We calculate the minimum optical phonon frequency and mean nearest-neighbour distance of 15 crystals that contain selenium with r2SCAN+rVV10, using VASP, and collect the results below.

| crystal | min. optical phonon at Γ (cm⁻¹) | mean nearest-neighbour distance (Å) |
|---|---|---|
| Bi2Se3 (R-3m) | 40.2 | 2.90 |
| In2Pb2Se5 (P-3m1) | 26.9 | 2.86 |
| ScInTeSe2 (R3m) | 18.0 | 2.76 |
| ZrHf2Se6 (P-31m) | 57.4 | 2.67 |
| In4TeSe2S (P3m1) | 17.9 | 2.67 |
| InSe (P-6m2) | 17.9 | 2.65 |
| GeSe (R3m) | 106.0 | 2.64 |
| HfSeS (C2/m) | 56.5 | 2.58 |
| W2TeSe3 (P3m1) | 21.5 | 2.57 |
| GeSe (Pnma) | 33.7 | 2.56 |
| GaInSe2 (P-3m1) | 14.7 | 2.56 |
| GaInSe2 (R3m) | 45.9 | 2.56 |
| GaInSe2 (P6_3mc) | 18.0 | 2.56 |
| P2Se3 (R-3m) | -106.3 | 2.55 |
| CuSe (P4/nmm) | 111.5 | 2.41 |

CuSe tops the table in minimum optical phonon frequency with 111.5 cm⁻¹. P2Se3 sits at the bottom with -106.3 cm⁻¹. These results do not tie the minimum optical phonon frequency to the mean nearest-neighbour distance in any consistent way. Similar mean nearest-neighbour distances, 2.56 Å for GaInSe2 (R3m) and 2.55 Å for P2Se3, go with distinct minimum optical phonon frequencies, 45.9 cm⁻¹ and -106.3 cm⁻¹. A negative frequency in the phonon table stands for an imaginary frequency. An imaginary mode means the structure is not stable in this form.